### Calculated change in volume per atom and distance to the site's neighbours of point defects in crystals that contain titanium

This table collects calculated change in volume per atom and distance to the site's neighbours for 10 point defects in crystals that contain titanium. All values come from PBE calculations carried out in Quantum ESPRESSO 7.5.

| crystal | crystal structure | defect | change in volume (%) | mean distance to neighbours (Å) |
|---|---|---|---|---|
| PbTiO3 | I4/m | 12.5% V | −0.62 | 1.88 |
| Hf3TiN4 | Pm-3m | V-doped, cell of 32 atoms | −0.05 | 2.24 |
| Ti3Sb | Pm-3n | 12.5% Cd | 0.07 | 2.94 |
| Sr3Ti2O7 | I4/mmm | 3.57% N | 0.42 | 2.02 |
| Ti5Al2C3 | R-3m | 6.67% Nb | 0.54 | 2.22 |
| TiSiGe | F222 | 25% Nb | 0.61 | 2.76 |
| TiTaNb4N6 | P3m1 | 16.7% C | 1.19 | 2.20 |
| TiNb3C2N2 | P3m1 | 16.7% Hf | 1.42 | 2.31 |
| TiC | rock salt | Hf-doped, cell of 32 atoms | 1.65 | 2.23 |
| HfTiGe2O8 | I-4m2 | Sb-doped, cell of 24 atoms | 5.62 | 2.00 |

No crystal in the table exceeds the distance to the site's neighbours of Ti3Sb with 12.5% Cd, which is 2.94 Å, and none falls below that of PbTiO3 with 12.5% V, which is 1.88 Å. The distance to the site's neighbours and the change in volume per atom show no clear relation in this table.